Computed surface energy and mean nearest-neighbour distance of films that contain selenium

Each row holds one of 20 films that contain selenium. The columns give surface energy and mean nearest-neighbour distance. The values come from calculations with SevenNet-l3i5 in SevenNet.

```
crystal            crystal structure    film  surface energy (J/m²)  mean nearest-neighbour distance (Å)
CoSe(11-20)                NiAs type   3.5 Å                   0.10                                2.342
Li2Ga2Se3S(010)                   Cm   3.9 Å                   0.14                                2.336
TlBiSeS(100)                    C2/m   7.5 Å                   0.15                                2.933
CoPtSeO(11-20)                   R3m   7.9 Å                   0.17                                2.024
PbSe(001)                  rock salt  15.5 Å                   0.18                                2.985
Na4SeS(101)                   P4/mmm   3.8 Å                   0.21                                2.874
Pd2TeSe3(100)                   P2_1  12.1 Å                   0.23                                2.469
Cd5Te2SeS2(11-20)                R3m   6.5 Å                   0.23                                2.631
CdSe(11-20)                 wurtzite   6.4 Å                   0.26                                2.626
Cu2GeSe3(100)                   Imm2   8.0 Å                   0.28                                2.386
Cd5Se2S3(11-20)                  R3m   8.4 Å                   0.30                                2.538
Pb7Se2S5(010)                   C2/m   8.5 Å                   0.31                                2.759
GeSnTeSe(11-20)                  R3m   6.3 Å                   0.33                                2.699
MgCd3Se3S(11-20)                 R3m   6.4 Å                   0.37                                2.556
ZnSe(110)                zinc blende  10.0 Å                   0.37                                2.447
NaCrSe2(11-20)                  R-3m   3.7 Å                   0.43                                2.552
TiSe(10-10)                NiAs type  11.6 Å                   0.49                                2.536
Sc2Se3(010)                     Pnma   5.7 Å                   0.55                                2.611
Cd5Se4S(100)                    Immm   5.9 Å                   0.59                                2.758
OsSe2(010)                      Pnnm  14.9 Å                   0.81                                2.438
```

The surface energy is highest for OsSe2(010) (0.81 J/m²). It is lowest for CoSe(11-20) (0.10 J/m²). Across this table, knowing the mean nearest-neighbour distance of a crystal says little about its surface energy. Compare ZnSe(110) and OsSe2(010). Their mean nearest-neighbour distance is almost equal: 2.447 Å and 2.438 Å. Their surface energy is not: 0.37 J/m² and 0.81 J/m².